### Maximum zone-centre phonon frequency without LO shift and lattice parameter a of crystals with the cubic Laves structure

Here are 8 crystals with the cubic Laves structure. The columns show maximum zone-centre phonon frequency without LO shift and lattice parameter a. These are calculated values. The method is LDA, and the program is SIESTA 5.4.2.

| crystal | max. phonon at Γ, no LO shift (cm⁻¹) | a (Å) |
|---|---|---|
| NaAg2 | 257.5 | 7.7492 |
| ScAu2 | 268.1 | 7.6274 |
| HfIr2 | 278.5 | 7.2684 |
| HfW2 | 282.7 | 7.4902 |
| MgCu2 | 344.2 | 6.8355 |
| TiV2 | 346.0 | 6.9604 |
| ScNi2 | 364.4 | 6.7215 |
| Cu2Ag | 369.6 | 6.7570 |

Among these crystals, Cu2Ag has the highest maximum zone-centre phonon frequency without LO shift. NaAg2 has the lowest one. A larger lattice parameter a mostly goes with a lower maximum zone-centre phonon frequency without LO shift. The link is not strict. An exception is HfW2 compared with HfIr2. Its lattice parameter a is larger: 7.4902 Å versus 7.2684 Å. Its maximum zone-centre phonon frequency without LO shift is higher: 282.7 cm⁻¹ versus 278.5 cm⁻¹.